For 11 point defects in crystals that contain selenium, the maximum shift of a host atom, outward shift of the neighbours and defect formation energy below were computed with r2SCAN using the unnamed code.

| crystal | crystal structure | defect | max. shift of a host atom (Å) | mean outward shift of neighbours (Å) | defect formation energy (eV) |
|---|---|---|---|---|---|
| Mg4Hg2Te3Se3 | P3m1 | Te-on-Se antisite (site 1 of 3), cell of 48 atoms | 0.28 | 0.122 | 0.3 |
| Zn2Hg3Te4Se | R3m | Zn vacancy (next to 3 Se and 1 Te), cell of 29 atoms | 0.31 | 0.120 | 1.8 |
| NaLuSeS | I4_1md | Na-on-Lu antisite, cell of 32 atoms | 0.19 | 0.110 | 5.6 |
| Zn3Hg2Se5 | Imm2 | Hg-on-Se antisite (site 2 of 3), cell of 30 atoms | 0.76 | 0.039 | 2.4 |
| ThSeO | P4/nmm | Se vacancy, cell of 23 atoms | 0.07 | -0.026 | 4.3 |
| Cd2SeS | P4/mmm | S-on-Se antisite, cell of 32 atoms | 0.06 | -0.054 | -0.2 |
| GaCuHg2Se4 | I-42m | Cu vacancy, cell of 31 atoms | 0.10 | -0.085 | 0.7 |
| Ga4In2SeS5 | – | S vacancy (site 1 of 5), sheet, cell of 35 atoms | 0.38 | -0.162 | 3.5 |
| Zn3Cd4SeS6 | R3m | Cd vacancy (site 2 of 4), cell of 41 atoms | 0.19 | -0.186 | 4.2 |
| CdHg2Se3 | P3m1 | Hg vacancy (site 1 of 2), cell of 23 atoms | 0.22 | -0.202 | 2.3 |
| MgZn4Se4S | R3m | Se vacancy (site 1 of 4), cell of 29 atoms | 0.40 | -0.345 | 4.0 |

At the extremes of outward shift of the neighbours stand the Te-on-Se antisite in Mg4Hg2Te3Se3 with 0.122 Å and the Se vacancy in MgZn4Se4S with -0.345 Å. These data show no clear trend of outward shift of the neighbours with defect formation energy.

The energies given are those of neutral defects, taking atoms from or giving them to the pure elements.